Computed bulk modulus and density of crystals of four elements

The table below lists the bulk modulus and density of 15 crystals of four elements. All values were calculated with MACE-MPA-0 in MACE.

| crystal | structure | bulk modulus (GPa) | density (g/cm³) |
|---|---|---|---|
| YSc2AlN4 | P1 | 147.2 | 4.5 |
| Li8TiSnO8 | Amm2 | 81.0 | 3.0 |
| Al4CoNi3Si4 | Cm | 137.5 | 4.5 |
| Zn2AlGa3O8 | R-3m | 169.7 | 5.6 |
| MnFe2Co2Ni7 | P-4m2 | 192.1 | 8.5 |
| Hf2TiSnO8 | P2 | 164.1 | 6.6 |
| HfTi3VN5 | Cm | 243.9 | 7.5 |
| YScGaN3 | P3m1 | 171.0 | 5.7 |
| Ta4Co2WMo | P4/mmm | 246.9 | 14.9 |
| RbHf2InO6 | P4/mmm | 125.9 | 7.1 |
| NbW2Si5Ge | Cm | 238.3 | 8.8 |
| TaVCN | Cm | 301.0 | 10.5 |
| Ba2ScBiO6 | Fm-3m | 116.4 | 6.8 |
| PtIrSiGe | Pmn2_1 | 191.4 | 13.0 |
| HfTaNb2Si8 | Imm2 | 172.6 | 7.0 |

Broadly, the density follows the bulk modulus: a higher bulk modulus mostly goes with a higher density. Compare Zn2AlGa3O8 with RbHf2InO6: the bulk modulus of Zn2AlGa3O8 is higher (169.7 GPa against 125.9 GPa), while its density is lower (5.6 g/cm³ against 7.1 g/cm³). This runs against the tendency. Among these crystals the bulk modulus is highest for TaVCN and lowest for Li8TiSnO8, with values of 301.0 GPa and 81.0 GPa. HfTi3VN5 and Ta4Co2WMo have nearly the same bulk modulus (243.9 GPa and 246.9 GPa), but clearly different densities: 7.5 g/cm³ and 14.9 g/cm³.